### Crystals that contain fluorine compared by band gaps

Calculations with RPBE, run in VASP, provide the band gaps of the 13 crystals that contain fluorine in the table below. The crystal structures come from an earlier relaxation with PBE. The formula alone fixes the mean atomic mass, so this column does not depend on the calculations.

| crystal | structure | band gap (eV) | mean atomic mass (u) |
|---|---|---|---|
| LiBF4 | Cmcm | 8.62 | 15.6 |
| NaBF4 | Cmcm | 8.05 | 18.3 |
| CaLiAlF6 | P312 | 7.92 | 20.9 |
| CaClF | P6_3/mmc | 5.76 | 31.5 |
| Rb2SnF6 | P-3m1 | 5.49 | 44.8 |
| SnF2 | P4_12_12 | 3.41 | 52.2 |
| AgBF4 | Cmcm | 3.33 | 32.4 |
| CaLiAlF6 | P-31m | 2.43 | 20.9 |
| CuBF4 | Cmcm | 2.08 | 25.1 |
| BaZnPF | P4/nmm | 0.51 | 63.2 |
| Cs2ZrI2F4 | P4/mmm | 0.00 | 76.3 |
| Cs2ZrCl2F4 | P4/mmm | 0.00 | 56.0 |
| Cs2ZrBr2F4 | P4/mmm | 0.00 | 65.9 |

If we average over the 3 crystals that contain zirconium, we obtain a band gap of 0.00 eV. The remaining crystals give 4.76 eV. As a rule, the band gap is smaller where the mean atomic mass is higher. Compare Rb2SnF6 with CaLiAlF6 (P-31m): the mean atomic mass is 44.8 u for Rb2SnF6 and 20.9 u for CaLiAlF6 (P-31m), while the band gap is 5.49 eV and 2.43 eV. So the crystal with the higher mean atomic mass here has the larger band gap. The comparison of SnF2 with CuBF4 shows the same kind of departure. With 52.2 u against 25.1 u, SnF2 has the higher mean atomic mass, but its band gap of 3.41 eV is larger than that of CuBF4, which is 2.08 eV.